All entries in the table come from PBEsol calculations in the unnamed code and give the longitudinal speed of sound and formation energy of 8 crystals of space group Pm-3m.

\begin{tabular}{lrr}
\hline
crystal & longitudinal speed of sound (km/s) & formation energy (eV/atom) \\
\hline
Lu4SeS3 & 4.2 & -1.8586 \\
Hf3VN4 & 6.3 & -1.6564 \\
Ti3CrN4 & 9.7 & -1.5802 \\
Ba3InO & 3.2 & -1.2816 \\
Ti4C3N & 10.4 & -1.2093 \\
Y3InN & 5.6 & -1.1246 \\
TiCr3N4 & 8.8 & -0.8476 \\
Al4SbAs3 & 4.7 & -0.1164 \\
\hline
\end{tabular}

Al4SbAs3 has the highest formation energy (-0.1164 eV/atom) and Lu4SeS3 the lowest formation energy (-1.8586 eV/atom). Within these crystals, the formation energy gives little guide to the longitudinal speed of sound.